Calculated band gap, surface energy relative to the bulk and H2, electron affinity and ionisation energy across films that contain silicon

The table below lists the band gap, surface energy relative to the bulk and H2, electron affinity and ionisation energy of 9 films that contain silicon, all calculated with PBEsol in VASP 6.6.1.

\begin{tabular}{lrrrrrr}
\hline
crystal & crystal structure & film & band gap (eV) & surface energy against bulk and H2 (J/m²) & electron affinity (eV) & ionisation energy (eV) \\
\hline
SiC(10-10) & wurtzite & 16.0 Å, H-capped & 2.4 & 0.01 & 2.543 & 4.9 \\
Si3Ge(11-20) & R3m & 5.8 Å, H-capped & 1.4 & 0.21 & 3.371 & 4.8 \\
Si2Ge3Sn(100) & I-4m2 & 6.1 Å, H-capped & 1.0 & 0.27 & 3.470 & 4.5 \\
Si2Sn(100) & I-4m2 & 4.1 Å, H-capped & 1.3 & 0.24 & 3.515 & 4.8 \\
SiGe4Sn(100) & Imm2 & 6.1 Å, H-capped & 1.0 & 0.31 & 3.563 & 4.6 \\
Si5Ge(100) & Imm2 & 7.7 Å, H-capped & 1.1 & 0.20 & 3.597 & 4.7 \\
SiGe(010) & Ama2 & 11.1 Å, H-capped & 1.0 & 0.51 & 3.730 & 4.7 \\
SiSn(10-10) & P-3m1 & 14.7 Å, H-capped & 0.5 & 0.29 & 3.850 & 4.4 \\
Si5C(100) & I-4m2 & 5.4 Å, H-capped & 0.2 & -0.22 & 3.899 & 4.1 \\
\hline
\end{tabular}

Crystals with a higher ionisation energy mostly have a larger band gap as well. The highest ionisation energy belongs to SiC(10-10) (4.9 eV) and the lowest to Si5C(100) (4.1 eV).